### The density of states near the Fermi level and substitution energy of tantalum-doped crystals

We calculated the density of states near the Fermi level and substitution energy of 11 tantalum-doped crystals. The calculations used r2SCAN and were run in VASP.

```
crystal	crystal structure	defect	DOS within 0.4 eV of the Fermi level (states/eV per atom)	substitution energy (eV)
W2B	I4/mcm	Ta-doped, cell of 24 atoms	0.484	-0.6
NbAlRu2	Heusler	Ta-doped, cell of 32 atoms	0.066	-0.3
VIr	P4/mmm	Ta-doped, cell of 32 atoms	0.974	-0.2
HfNbCN	R3m	Ta-doped, cell of 28 atoms	0.296	0.0
ZrMo2	cubic Laves	Ta-doped, cell of 24 atoms	0.550	0.5
VB2	P6/mmm	Ta-doped, cell of 24 atoms	0.377	0.5
HfAl2	P6_3/mmc	Ta-doped, cell of 36 atoms	0.312	0.7
ZrB2	P6/mmm	Ta-doped, cell of 24 atoms	0.137	1.1
Hf2CN	C2/m	Ta-doped, cell of 32 atoms	0.220	1.7
PaN	rock salt	Ta-doped, cell of 54 atoms	0.634	1.9
ZrTe	WC type	Ta-doped, cell of 36 atoms	0.320	2.5
```

In this table, the substitution energy and the density of states near the Fermi level show no clear relation. The mean substitution energy is 1.4 eV for the 3 crystals that contain zirconium, and 0.5 eV for the others.

We consider neutral defects only. Their energies assume that atoms are exchanged with the pure elements.